Results for crystals of space group I4/mmm: density, volume per atom and formation energy

For 14 crystals of space group I4/mmm, the density, volume per atom and formation energy were calculated with PBEsol, using VASP 6.6.1, and are collected in the following table. No calculation was needed for the mean atomic mass, since it follows from the formula.

```
crystal      mean atomic mass (u)  density (g/cm³)  volume per atom (Å³)  formation energy (eV/atom)
HfAlPd2                       105           10.865                 15.98                     -0.8394
SrZn2Ag2                       87            6.869                 20.99                     -0.1901
LiCu2Sb2                       76            6.124                 20.47                     -0.0524
Ti2Cd                          69            6.551                 17.59                     -0.0972
La2Cu2PbO6                     64            8.027                 13.32                     -2.0022
Sr2Zn3As2O2                    61            5.934                 17.20                     -1.3437
Nb4CN2                         59            8.209                 11.90                     -1.0204
AlFe2Mo                        59            7.996                 12.18                     -0.2372
Fe4Ni                          56            8.420                 11.13                      0.0502
Ca8Sb4H2O                      55            3.886                 23.52                     -1.2759
Ge2BC2                         36            5.014                 11.93                      0.9086
Li3In                          34            3.145                 17.91                     -0.2520
Mg4CuS5                        32            3.193                 16.70                     -1.1728
Sc4GaN5                        32            4.866                 10.91                     -1.6752
```

- The formation energy ranges from -2.0022 eV/atom for La2Cu2PbO6 to 0.9086 eV/atom for Ge2BC2.
- No clear tendency is found when the formation energy is compared with the mean atomic mass in this set.
- Averaged over the 3 crystals that contain oxygen, the formation energy comes to -1.5406 eV/atom. The other crystals give a mean of -0.4162 eV/atom.
- For Fe4Ni and Ca8Sb4H2O, the mean atomic mass is nearly the same, 56 u against 55 u. Their formation energies, however, are clearly different, 0.0502 eV/atom against -1.2759 eV/atom.